**Density and volume per atom in crystals of space group P-3m1**

The values in the following table are the density and volume per atom of 10 crystals of space group P-3m1. I obtained them from PET-OMAD-S calculations carried out in UPET. The mean atomic mass in the table is not a result of the calculations. It follows directly from the formula.

| crystal | density (g/cm³) | mean atomic mass (u) | volume per atom (Å³) |
|---|---|---|---|
| RuMo | 11.37 | 98.51 | 14.385 |
| La2ScTl9 | 11.31 | 180.18 | 26.456 |
| Ga3NiRu2 | 10.12 | 78.33 | 12.851 |
| InCu3 | 8.82 | 76.36 | 14.370 |
| AgSn | 8.78 | 113.29 | 21.430 |
| Nb2VC3 | 7.36 | 45.46 | 10.264 |
| In2BSb3 | 7.22 | 100.95 | 23.227 |
| CaLa2Hf | 6.53 | 124.10 | 31.577 |
| ScAgSe2 | 6.21 | 77.69 | 20.786 |
| Co2PdSi6 | 5.38 | 43.64 | 13.458 |

I see a general tendency for the mean atomic mass to be higher in crystals whose volume per atom is larger. The tendency does not hold for InCu3 and Ga3NiRu2: with 14.370 Å³ the volume per atom of InCu3 is larger than the 12.851 Å³ of Ga3NiRu2, while the mean atomic mass of InCu3, 76.36 u, is lower than that of Ga3NiRu2, 78.33 u. No crystal here exceeds the volume per atom of CaLa2Hf, which is 31.577 Å³, and none falls below that of Nb2VC3, which is 10.264 Å³.